Point defects in crystals that contain oxygen: gap between filled and empty levels and maximum atomic spin moment

This table holds calculated values of the gap between filled and empty levels and maximum atomic spin moment for 8 point defects in crystals that contain oxygen. The calculations were done in VASP 6.6.1 at the rev-vdW-DF2 level. Before these calculations, the structures were relaxed with a different method, PBE.

| crystal | crystal structure | defect | gap between filled and empty levels (eV) | max. spin moment of an atom (μB) |
|---|---|---|---|---|
| Al2O3 | R-3c | Cd-doped, cell of 40 atoms | 0.00 | 0.10 |
| ZrHfO4 | P-4m2 | Bi-doped, cell of 24 atoms | 0.16 | 0.14 |
| Si2GeO6 | C2 | 12.5% Al | 0.02 | 0.16 |
| Na2TaNbO6 | C2 | 16.7% Hg | 0.16 | 0.37 |
| YTaO4 | P2/c | Y vacancy, cell of 23 atoms | 0.12 | 0.42 |
| PbCO4 | I4_1md | Pb vacancy, cell of 23 atoms | 0.00 | 0.49 |
| GeO2 | P4_32_12 | Ge vacancy, cell of 23 atoms | 1.08 | 0.79 |
| Ti2MnNiO6 | R3 | Ti-on-Mn antisite, cell of 40 atoms | 0.00 | 4.22 |

Knowing the maximum atomic spin moment of a crystal here tells us little about its gap between filled and empty levels.